Calculated density and volume per atom for crystals that contain antimony

Here we look at 16 crystals that contain antimony. Their density and volume per atom were calculated with PBE, using VASP 6.6.1, and are given in the table. Only the mean atomic mass is not a calculated result here. It follows from the formula alone.

| crystal | density (g/cm³) | volume per atom (Å³) | mean atomic mass (u) |
|---|---|---|---|
| KAg4Sb3 (P4/mmm) | 6.592 | 26.3 | 104 |
| Ag3Sb2 (P-6m2) | 6.681 | 28.2 | 113 |
| Sn2Sb2Te (P6/mmm) | 6.165 | 32.8 | 122 |
| Ga2Sb (Cmcm) | 5.821 | 24.8 | 87 |
| RbGe2Sb3 (P6_3/mmc) | 5.515 | 29.9 | 99 |
| Sb5Se (P6/mmm) | 6.492 | 29.3 | 115 |
| Sb2C3 (P-3m1) | 6.515 | 14.2 | 56 |
| Au2SiSbN3 (R32) | 6.039 | 23.0 | 84 |
| LaAgSb2 (P4/nmm) | 7.606 | 26.8 | 123 |
| AlIn3Sb2N2 (P4mm) | 6.061 | 22.0 | 80 |
| Na3AuSb3 (Pm-3m) | 4.887 | 30.6 | 90 |
| SnSb3 (I4/mmm) | 7.141 | 28.1 | 121 |
| Ho2Sb2N (P4_2/mnm) | 5.463 | 35.7 | 117 |
| GeSb2Te4 (R-3m) | 6.122 | 32.0 | 118 |
| Co3SbN (Pm-3m) | 4.784 | 21.7 | 63 |
| Sb3S2 (Pm-3m) | 5.075 | 28.1 | 86 |

In general, the mean atomic mass and the volume per atom go up together, although not in every case. LaAgSb2 and Na3AuSb3 depart from this pattern. The mean atomic mass is higher for LaAgSb2 (123 u) than for Na3AuSb3 (90 u), yet the volume per atom of LaAgSb2, at 26.8 Å³, is smaller than the 30.6 Å³ found for Na3AuSb3. Ho2Sb2N comes out with the largest volume per atom in the table, 35.7 Å³, while Sb2C3 has the smallest, 14.2 Å³.